# Computed density of states near the Fermi level and work function for films with (010) faces

This table gives calculated values, not measured ones: the density of states near the Fermi level and work function of 14 films with (010) faces, obtained with r2SCAN in the unnamed plane-wave code. All calculations use structures relaxed beforehand with PBEsol.

```json
[
  {"crystal": "RhIr3(010)", "crystal structure": "C2/m", "film": "5.4 Å", "DOS within 0.2 eV of the Fermi level (states/eV per atom)": 1.8, "work function (eV)": 4.95},
  {"crystal": "NiCu2(010)", "crystal structure": "–", "film": "11 Å, Cu at the surface", "DOS within 0.2 eV of the Fermi level (states/eV per atom)": 0.7, "work function (eV)": 4.78},
  {"crystal": "TaWMoP3(010)", "crystal structure": "Amm2", "film": "8.1 Å", "DOS within 0.2 eV of the Fermi level (states/eV per atom)": 0.7, "work function (eV)": 4.47},
  {"crystal": "NbSn2(010)", "crystal structure": "Fddd", "film": "4.9 Å", "DOS within 0.2 eV of the Fermi level (states/eV per atom)": 0.7, "work function (eV)": 3.99},
  {"crystal": "CaZrCo4Si4(010)", "crystal structure": "C2/m", "film": "7.6 Å", "DOS within 0.2 eV of the Fermi level (states/eV per atom)": 0.6, "work function (eV)": 4.28},
  {"crystal": "Al5NiCu2Ag2(010)", "crystal structure": "Cm", "film": "4.1 Å", "DOS within 0.2 eV of the Fermi level (states/eV per atom)": 0.6, "work function (eV)": 4.51},
  {"crystal": "La2Al2GaAs(010)", "crystal structure": "Imm2", "film": "8.7 Å", "DOS within 0.2 eV of the Fermi level (states/eV per atom)": 0.5, "work function (eV)": 3.19},
  {"crystal": "CuAuSb(010)", "crystal structure": "Pmm2", "film": "6.3 Å", "DOS within 0.2 eV of the Fermi level (states/eV per atom)": 0.5, "work function (eV)": 4.66},
  {"crystal": "W3Si4Ge2(010)", "crystal structure": "C2/m", "film": "9.2 Å", "DOS within 0.2 eV of the Fermi level (states/eV per atom)": 0.5, "work function (eV)": 4.43},
  {"crystal": "CuAuSn8(010)", "crystal structure": "C222", "film": "5.8 Å", "DOS within 0.2 eV of the Fermi level (states/eV per atom)": 0.4, "work function (eV)": 3.84},
  {"crystal": "Al3Cu2(010)", "crystal structure": "C2/m", "film": "4.4 Å", "DOS within 0.2 eV of the Fermi level (states/eV per atom)": 0.4, "work function (eV)": 4.09},
  {"crystal": "PtSi(010)", "crystal structure": "Pnma", "film": "7.2 Å", "DOS within 0.2 eV of the Fermi level (states/eV per atom)": 0.3, "work function (eV)": 4.94},
  {"crystal": "ZrHfSi2(010)", "crystal structure": "P2_1/m", "film": "5.6 Å", "DOS within 0.2 eV of the Fermi level (states/eV per atom)": 0.3, "work function (eV)": 3.77},
  {"crystal": "Si2Ge3Pb(010)", "crystal structure": "Imm2", "film": "18.3 Å", "DOS within 0.2 eV of the Fermi level (states/eV per atom)": 0.2, "work function (eV)": 4.81}
]
```

Sorting by work function leaves the density of states near the Fermi level without a recognizable pattern. RhIr3(010) has the largest work function in the table, at 4.95 eV, and La2Al2GaAs(010) the smallest, at 3.19 eV.

RhIr3(010) and PtSi(010) have nearly the same work function (4.95 eV and 4.94 eV) but clearly different values of the density of states near the Fermi level (1.8 states/eV per atom and 0.3 states/eV per atom). Among the 3 crystals that contain aluminium, the mean work function is 3.93 eV, against 4.45 eV for all other entries.